Results for crystals that contain scandium: band gaps

For 10 crystals that contain scandium we compute the band gaps with revPBE in Elk. The table gives the values. The structures come from a prior relaxation with PBEsol. The formula fixes the mean atomic mass, so this column is not a calculated result.

```
crystal  structure  band gap (eV)  mean atomic mass (u)
ScAlN2      P4/mmm           0.74                 24.99
ScN      rock salt           0.00                 29.48
ScNbO4       P-4m2           1.91                 33.64
YScAlN3       P3m1           0.35                 33.81
ScInF6         R-3           6.20                 34.22
ScGaN2      P4/mmm           0.00                 35.67
ScAl     CsCl type           0.00                 35.97
YScGaN3       P3m1           0.83                 40.93
ScInN2      P4/mmm           0.65                 46.95
YScInN3       P3m1           1.22                 48.45
```

The band gap rises steadily through the series YScAlN3 0.35 eV, YScGaN3 0.83 eV, YScInN3 1.22 eV, in which one element descends its group. Comparing the band gap with the mean atomic mass, we see no consistent pattern. Averaging over the 7 crystals that contain nitrogen, we obtain a band gap of 0.54 eV. The remaining crystals average 2.70 eV.

Calculated with revPBE, band gaps usually fall short of the measured values.